We now look at 13 crystals of space group P4/mmm. Their Young's modulus, bulk modulus and maximum zone-centre phonon frequency without LO shift, as given below, come from MACE-MPA-0 calculations carried out in MACE. A word of caution: such calculations say nothing about whether all of these crystals can be made, and some of them exist only on paper.

```
crystal     Young's modulus (GPa)  bulk modulus (GPa)  max. phonon at Γ, no LO shift (cm⁻¹)
ZnFeCo2                     218.7                 169                                   227
Fe2PdIr                     212.8                 167                                   231
Ta3AlRu2                    203.7                 188                                   225
HfNiSi2                     153.8                 175                                   326
AlCo2Ag                     145.8                 136                                   275
V3Zn8Pd                     145.4                 122                                   245
Mg2Cd2SO3                   129.6                 108                                   585
CaNbSO2                     117.3                 140                                   490
CoPtSi4                      89.3                 154                                   336
Ca2LiInO4                    84.1                  88                                   689
YPtSn2                       78.4                  87                                   183
ZrZn4Bi2P2                   56.5                  60                                   312
NaLuBiI                      47.8                  35                                   164
```

Among these crystals, Ta3AlRu2 has the highest bulk modulus, at 188 GPa, and NaLuBiI the lowest bulk modulus, at 35 GPa. Crystals with a higher bulk modulus mostly have a higher Young's modulus as well, although this is a tendency rather than a strict rule. Not every pair follows this. Although CoPtSi4 has a higher bulk modulus than V3Zn8Pd (154 GPa against 122 GPa), its Young's modulus is lower (89.3 GPa against 145.4 GPa). Likewise, Ta3AlRu2 and ZnFeCo2 do not follow the tendency. With 188 GPa, the bulk modulus of Ta3AlRu2 is higher than the 169 GPa of ZnFeCo2, but its Young's modulus of 203.7 GPa is lower than the 218.7 GPa found for ZnFeCo2.